These are my PBE results from Quantum ESPRESSO 7.5 for 13 crystals that contain caesium, listing the formation energy and minimum optical phonon frequency of each.

| crystal | structure | formation energy (eV/atom) | min. optical phonon at Γ (cm⁻¹) |
|---|---|---|---|
| CsCu3O2 | P-3m1 | −0.735 | 35.29 |
| Cs2Au2Br3Cl3 | Fmm2 | −1.043 | 12.92 |
| CsInI2 | P-3m1 | −1.104 | 23.95 |
| CsBiO2 | R-3m | −1.186 | −95.67 |
| Cs2PtCl6 | Fm-3m | −1.330 | 42.60 |
| CsTlICl | P4mm | −1.388 | 21.58 |
| Cs2HF | R-3m | −1.408 | 36.94 |
| CsLi3O2 | P-3m1 | −1.416 | −47.95 |
| CsAgF2 | P4/mmm | −1.661 | −160.01 |
| CsRbZrCl6 | F-43m | −2.049 | 11.70 |
| Cs2BrF | P4/mmm | −2.148 | −61.15 |
| Cs2PbF6 | Fm-3m | −2.425 | −34.67 |
| CsRbF2 | P4/mmm | −2.668 | 50.14 |

CsRbF2 has the highest minimum optical phonon frequency in the table at 50.14 cm⁻¹, and CsAgF2 has the lowest minimum optical phonon frequency at −160.01 cm⁻¹. In this set, the formation energy and the minimum optical phonon frequency don't seem to be connected in any obvious way. With a formation energy of −1.408 eV/atom for Cs2HF and −1.416 eV/atom for CsLi3O2, the two are close, yet the minimum optical phonon frequency comes out at 36.94 cm⁻¹ and −47.95 cm⁻¹. A negative frequency in this table stands for an imaginary one. Where I see one, I read it as a sign that the structure is not stable as it is.